**Table of band gaps: crystals of space group P4_2/mnm**

Using VASP at the PBE level, I obtained the band gaps of 9 crystals of space group P4_2/mnm, as listed below. All structures were first relaxed with PBEsol, and I used them as they were. The mean atomic mass is not a result of my calculations. It follows directly from the formula.

```
crystal,mean atomic mass (u),band gap (eV)
NbO2,41.63,0.0
NiF2,32.23,1.4
MnF2,30.98,2.2
CrO2,28.00,0.0
VO2,27.65,0.0
WO2,71.95,0.0
TiO2,26.62,1.9
FeF2,31.28,0.4
ZrO2,41.07,3.7
```

I looked for a connection between the band gap and the mean atomic mass but see none that is clear.